Calculated change in volume per atom, distance to the site's neighbours and maximum gap near the Fermi level across nitrogen-doped crystals

For 12 nitrogen-doped crystals, we calculate the change in volume per atom, distance to the site's neighbours and maximum gap near the Fermi level with PBEsol, running the calculations in VASP 6.6.1, and collect the results in the table below.

| crystal | crystal structure | defect | change in volume (%) | mean distance to neighbours (Å) | max. gap near the Fermi level (eV) |
|---|---|---|---|---|---|
| Al2SiO5 | Pnma | N-doped, cell of 32 atoms | 1.053 | 1.7080 | 3.6 |
| LiBO2 | P2_1/c | N-doped, cell of 32 atoms | 2.033 | 1.3901 | 3.3 |
| AlGaO3 | R3 | N-doped, cell of 40 atoms | 0.449 | 2.0070 | 2.5 |
| Mg2ZnO3 | I4/mmm | N-doped, cell of 30 atoms | -0.011 | 2.0810 | 2.2 |
| Si3SnO8 | Cmmm | N-doped, cell of 48 atoms | 0.363 | 1.8698 | 2.0 |
| Si3SnC4 | R3m | N-doped, −0.5% biaxial strain in the (111) plane, cell of 32 atoms | -0.213 | 1.9790 | 1.4 |
| Si6GeC5 | R3 | N-doped, cell of 48 atoms | -3.566 | 1.9349 | 1.4 |
| Zn2SeS | P-4m2 | N-doped, +2% biaxial strain in the (001) plane, cell of 32 atoms | -3.319 | 1.9581 | 1.3 |
| La2O3 | P6/mmm | N-doped, +2% biaxial strain in the (0001) plane, cell of 30 atoms | 0.422 | 2.5160 | 0.8 |
| BiSbO4 | Cmmm | N-doped, cell of 24 atoms | -0.523 | 2.0142 | 0.6 |
| ZnCr2O4 | spinel | N-doped, cell of 28 atoms | -0.441 | 1.9244 | 0.4 |
| Si4SnC5 | R3m | N-doped, cell of 30 atoms | -0.630 | 1.9360 | 0.4 |

The change in volume per atom ranges from -3.566 % for N-doped Si6GeC5 up to 2.033 % for N-doped LiBO2. Crystals with a larger change in volume per atom mostly have a larger maximum gap near the Fermi level as well. With a change in volume per atom of -0.441 %, N-doped ZnCr2O4 outranks N-doped Si6GeC5 at -3.566 %. Its maximum gap near the Fermi level, however, comes out smaller: 0.4 eV for N-doped ZnCr2O4 against 1.4 eV for N-doped Si6GeC5. Split the table in two: 8 crystals contain oxygen and average a change in volume per atom of 0.418 %, and the remaining ones average -1.932 %.